Using r2SCAN in VASP, we calculate the minimum optical phonon frequency and c-axis Drude plasma energy for each of 6 crystals of space group I4/mmm. The table shows the values.

```
crystal	min. optical phonon at Γ (cm⁻¹)	c-axis Drude plasma energy (eV)
Sc2BC2	212.4	5.205
NbPt2	107.8	4.802
TiH2	1080.4	3.343
CsO2	135.5	2.350
Pt2Mo	72.9	2.293
Pt2W	62.9	1.985
```

- Crystals with a higher minimum optical phonon frequency mostly have a higher c-axis Drude plasma energy as well.
- TiH2 and Sc2BC2 go against this tendency: TiH2 has the higher minimum optical phonon frequency (1080.4 cm⁻¹ against 212.4 cm⁻¹), yet its c-axis Drude plasma energy is lower, 3.343 eV against 5.205 eV.
- Pt2W gives the lowest minimum optical phonon frequency we find in this table, 62.9 cm⁻¹, while TiH2 gives the highest minimum optical phonon frequency, 1080.4 cm⁻¹.
- We split the table into the 3 crystals that contain platinum and the others. The mean minimum optical phonon frequency is 81.2 cm⁻¹ for the first group and 476.1 cm⁻¹ for the second.